Calculated minimum optical phonon frequency, bulk modulus and Poisson's ratio of crystals that contain palladium

Using SevenNet-l3i5 in SevenNet 0.13.0, we calculated the minimum optical phonon frequency, bulk modulus and Poisson's ratio of 15 crystals that contain palladium, and the results are collected in the table below.

```
crystal             min. optical phonon at Γ (cm⁻¹)  bulk modulus (GPa)  Poisson's ratio
In2NiPdSn4 (P-3m1)                            33.52                54.7             0.40
CuPd2Sn3 (R-3c)                               32.73                90.5             0.43
Cu4Au3PdSn4 (Amm2)                            27.00                94.7             0.41
CoPdGe2 (P2_1)                                76.80               111.6             0.41
ZnCoPdPt (Pmm2)                               60.73               138.2             0.37
NiPdPt2Si4 (Pm)                               37.60               158.8             0.39
FeNiPdPt (Pmmm)                               64.69               171.7             0.34
Ni2Pd (CdI2 type)                             83.70               174.0             0.34
PdRuSi2 (Pmc2_1)                              76.63               176.5             0.36
Mn3Ni7PdPt (Pmmm)                             78.01               180.8             0.33
CoNiPd2 (Cm)                                  93.95               182.3             0.35
PdPtSi (Pm)                                   43.85               187.5             0.43
Ni2PdPt (C2/m)                                96.12               194.1             0.35
Fe6Co5Pd (Pmmm)                               36.72               203.7             0.37
Co3Ni2Pd (P-3m1)                              63.50               254.4             0.36
```

Averaged over the 3 crystals that contain tin, the Poisson's ratio is 0.41. For the others, it is 0.37. As a loose trend, the Poisson's ratio is lower in those crystals whose minimum optical phonon frequency is higher. The trend is not without exceptions. The minimum optical phonon frequency of CoPdGe2 is higher than that of ZnCoPdPt, 76.80 cm⁻¹ compared with 60.73 cm⁻¹, but the Poisson's ratio of CoPdGe2 is higher: 0.41 against 0.37.